**Calculated mean nearest-neighbour distance and c-axis lattice thermal conductivity at 300 K for crystals that contain barium**

Using the unnamed code and r2SCAN, we determined the mean nearest-neighbour distance and c-axis lattice thermal conductivity at 300 K of 11 crystals that contain barium. The table summarizes these results. The mean atomic mass was not a result of the calculations but followed from the chemical formula.

```
crystal,mean atomic mass (u),mean nearest-neighbour distance (Å),c-axis lattice thermal conductivity at 300 K (W/(m K))
Ba2ScTaO6 (Fm-3m),59.7,2.19,7.49
BaO (P6_3/mmc),76.7,2.62,8.86
BaSe3 (P-42_1m),93.6,2.63,0.97
Ba2HfTiO6 (P4mm),59.7,2.14,6.87
Ba2TiSnO6 (P4mm),53.7,2.14,7.27
Ba3HfSn2O9 (P-3m1),64.8,2.24,7.47
Ba3SeS2 (P-3m1),92.5,3.24,4.64
Ba3TiSn2O9 (P-3m1),56.1,2.19,6.93
Ba2ZrTiO6 (P4mm),51.0,2.14,5.60
BaWO4 (I4_1/a),64.2,1.94,2.20
BaMoO4 (I4_1/a),49.5,1.93,2.26
```

The values gave no indication of a clear link between the mean nearest-neighbour distance and the c-axis lattice thermal conductivity at 300 K. Among these crystals, the c-axis lattice thermal conductivity at 300 K was highest for BaO, with 8.86 W/(m K), and lowest for BaSe3, with 0.97 W/(m K).